Mean nearest-neighbour distance and lattice parameter c for a set of crystals of space group R3m

Below are 6 crystals of space group R3m with their mean nearest-neighbour distance and lattice parameter c, as calculated using Quantum ESPRESSO 7.5 with vdW-DF-cx. Unlike the other columns, the mean atomic mass is taken from the formula rather than calculated.

```
crystal  mean atomic mass (u)  mean nearest-neighbour distance (Å)    c (Å)
MgZnSe2                 61.91                               2.4778  20.1612
Al2SeS                  41.25                               2.3884  24.1390
ZnGeN2                  41.51                               1.8767  15.7761
In2SeS                  85.17                               2.5908  24.5833
WSeS                    98.29                               2.4521  18.9168
ZnSiN2                  30.37                               1.7812  15.5153
```

Crystals with a larger lattice parameter c mostly have a larger mean nearest-neighbour distance as well, though not in every case. Against the tendency, Al2SeS shows a larger lattice parameter c than MgZnSe2 (24.1390 Å vs. 20.1612 Å), while its mean nearest-neighbour distance is smaller (2.3884 Å vs. 2.4778 Å). The largest lattice parameter c in the table belongs to In2SeS (24.5833 Å), the smallest to ZnSiN2 (15.5153 Å).